Calculated values of minimum direct gaps follow for 14 crystals that contain fluorine. Method: PBEsol. Program: FLEUR. The crystal structures were relaxed beforehand with r2SCAN. Mean atomic mass comes from the chemical formula, not from the calculations.

| crystal | structure | mean atomic mass (u) | minimum direct gap (eV) |
|---|---|---|---|
| BaCdPF | P4/nmm | 74.93 | 1.06 |
| Ba2CdSe2F2 | P-4m2 | 83.29 | 1.78 |
| CdF2 | P3_121 | 50.14 | 2.01 |
| PbClF | P4/nmm | 87.22 | 3.31 |
| CdF2 | P6_222 | 50.14 | 3.73 |
| LiZnF3 | Pnma | 25.86 | 4.06 |
| NaBiF4 | R-3m | 51.33 | 4.44 |
| KBiF4 | R-3m | 54.01 | 4.65 |
| KCdF3 | cubic perovskite | 41.70 | 4.73 |
| Na3InF6 | Fm-3m | 29.78 | 4.87 |
| YOF | P4/nmm | 41.30 | 5.17 |
| ZrZnF6 | R-3 | 33.82 | 6.23 |
| CaSiF6 | Fm-3m | 22.77 | 7.52 |
| LiF | wurtzite | 12.97 | 7.71 |

LiF has the largest minimum direct gap in the table, at 7.71 eV. BaCdPF has the smallest, at 1.06 eV. The trend is negative. Crystals whose minimum direct gap is larger usually show a lower mean atomic mass. Compare KCdF3 and LiZnF3. Minimum direct gap: 4.73 eV and 4.06 eV. Mean atomic mass: 41.70 u and 25.86 u. So KCdF3 has the larger minimum direct gap but the higher mean atomic mass. KBiF4 and CdF2 (P3_121) are another exception. KBiF4 has the larger minimum direct gap (4.65 eV against 2.01 eV), but its mean atomic mass is higher (54.01 u against 50.14 u). Grouped by whether they contain cadmium: mean minimum direct gap is 2.66 eV for the 5 that do and 5.33 eV for those that do not.